Below, the lattice parameter a, minimum direct gap and density of 6 crystals of space group P3m1 that contain chlorine are shown. These values were obtained from PBEsol calculations in the unnamed code. The mean atomic mass is not a result of the calculations. It follows from the formula.

```
crystal,mean atomic mass (u),a (Å),minimum direct gap (eV),density (g/cm³)
InAgAsCl,83.27,4.265,0.27,5.059
LiCuBrCl,46.46,3.872,1.27,3.704
CuAgCl2,60.58,3.795,0.32,4.728
Cd2H2BrClO2,46.77,3.697,1.59,5.049
Cu2ICl,72.36,3.989,0.45,5.358
Li2BrCl,32.31,4.008,5.03,2.409
```

On the whole, the mean atomic mass is lower in crystals whose minimum direct gap is larger. The trend is not without exceptions. Cd2H2BrClO2 is an exception. Its minimum direct gap is larger than that of LiCuBrCl (1.59 eV against 1.27 eV). Yet its mean atomic mass, 46.77 u, is higher than that of LiCuBrCl, 46.46 u.

If only the 3 crystals that contain bromine are taken, the mean minimum direct gap is 2.63 eV. For the others, the mean is 0.35 eV. At the top of the range in minimum direct gap stands Li2BrCl, with 5.03 eV. At the bottom stands InAgAsCl, with 0.27 eV.